The table below lists the transverse speed of sound, longitudinal speed of sound, bulk modulus and formation energy of 12 crystals of space group Pmmm, calculated with PBEsol in the unnamed plane-wave code.

\begin{tabular}{lrrrr}
\hline
crystal & transverse speed of sound (km/s) & longitudinal speed of sound (km/s) & bulk modulus (GPa) & formation energy (eV/atom) \\
\hline
Sc3AlN4 & 6.177 & 10.1 & 219.97 & -1.8070 \\
Sc3GaN4 & 5.315 & 8.9 & 212.96 & -1.5478 \\
Sc3InN4 & 4.989 & 8.4 & 204.02 & -1.4718 \\
NiCuPd4Sn2 & 2.346 & 4.8 & 173.13 & -0.3952 \\
NiCu2Pd3Sn2 & 2.134 & 4.7 & 165.24 & -0.3002 \\
PtIrWMo & 3.215 & 5.6 & 335.54 & -0.2949 \\
MnAlNiAu & 2.427 & 4.8 & 162.80 & -0.2302 \\
Ta2SiGe & 2.580 & 4.9 & 184.48 & -0.2044 \\
CoNiW2 & 2.911 & 5.5 & 295.92 & 0.0183 \\
CoCuAuSn & 2.021 & 4.3 & 163.40 & 0.0318 \\
Co2Cu2AgAuSn2 & 2.120 & 4.4 & 154.92 & 0.0771 \\
AgPtW3Mo3 & 2.784 & 5.3 & 281.82 & 0.1895 \\
\hline
\end{tabular}

Start with the extremes: the bulk modulus is highest for PtIrWMo, at 335.54 GPa, and lowest for Co2Cu2AgAuSn2, at 154.92 GPa. Compare the bulk modulus and longitudinal speed of sound columns: a higher bulk modulus tends to go with a higher longitudinal speed of sound. Not every pair follows this. For PtIrWMo and Sc3AlN4 the bulk modulus is 335.54 GPa and 219.97 GPa, and the longitudinal speed of sound is 5.6 km/s and 10.1 km/s, so PtIrWMo has the higher bulk modulus but the lower longitudinal speed of sound. CoNiW2 and Sc3GaN4 also break the trend. Of the two, CoNiW2 has the higher bulk modulus, 295.92 GPa compared with 212.96 GPa, yet its longitudinal speed of sound, 5.5 km/s, is lower than that of Sc3GaN4, 8.9 km/s. The 3 crystals that contain tungsten have a mean bulk modulus of 304.43 GPa, the others one of 182.32 GPa. A series in which one element moves down its group shows the bulk modulus decreasing at every step: Sc3AlN4 219.97 GPa, Sc3GaN4 212.96 GPa, Sc3InN4 204.02 GPa. Whether all of these crystals can be made is beyond what such calculations show, and some are only known on paper.